Calculated longitudinal speed of sound, phonon-limited resistivity at 300 K and electron mean free path at 300 K for crystals of two elements

The longitudinal speed of sound, phonon-limited resistivity at 300 K and electron mean free path at 300 K of 9 crystals of two elements were calculated with PBEsol in the unnamed plane-wave code and are gathered in the table that follows.

| crystal | structure | longitudinal speed of sound (km/s) | resistivity from phonons at 300 K (μΩ cm) | electron mean free path at 300 K (nm) |
|---|---|---|---|---|
| Al3Ag | P4/mmm | 5.6 | 4.45 | 18 |
| ZrSi2 | Cmcm | 7.4 | 15.71 | 17 |
| LaI | NiAs type | 3.8 | 26.08 | 11 |
| Ta2C | P-31m | 5.7 | 29.04 | 7 |
| In2Ir | I4/mcm | 3.9 | 17.63 | 7 |
| PtRu5 | P-6m2 | 6.3 | 10.04 | 6 |
| YS | rock salt | 5.8 | 19.58 | 5 |
| Nb2P3 | P-6m2 | 6.9 | 49.30 | 5 |
| Ti3Mo5 | Im-3m | 5.4 | 17.49 | 3 |

Of the crystals in the table, ZrSi2 has the highest longitudinal speed of sound, at 7.4 km/s, and LaI has the lowest, at 3.8 km/s. Across these crystals, knowing the longitudinal speed of sound says little about the electron mean free path at 300 K. With a longitudinal speed of sound of 5.6 km/s for Al3Ag and 5.7 km/s for Ta2C, the two are close in this respect, whereas the electron mean free path at 300 K is 18 nm for Al3Ag and 7 nm for Ta2C.